## Crystals that contain calcium: maximum atomic spin moment and band gap

The 7 crystals that contain calcium in this table are compared by maximum atomic spin moment and band gap. The calculations used PBE+U and were run in GPAW 26.7.0. The crystal structures were relaxed beforehand with PBE. The mean atomic mass is obtained from the formula alone and is not an outcome of the calculations.

| crystal | max. spin moment of an atom (μB) | band gap (eV) | mean atomic mass (u) |
|---|---|---|---|
| CaMgFe4O8 (R3m) | 4.103 | 1.195 | 30 |
| CaCdFe4O8 (R3m) | 4.099 | 1.092 | 36 |
| CaZnFe4O8 (R3m) | 4.094 | 0.980 | 33 |
| CaFe4HgO8 (R3m) | 4.088 | 0.607 | 42 |
| Ca2TiCrO6 (P4/mmm) | 2.160 | 0.000 | 28 |
| CaFe4CuO8 (R3m) | 4.020 | 0.000 | 32 |
| CaVO3 (cubic perovskite) | 1.111 | 0.000 | 28 |

There is a general tendency for the maximum atomic spin moment to be larger where the band gap is larger.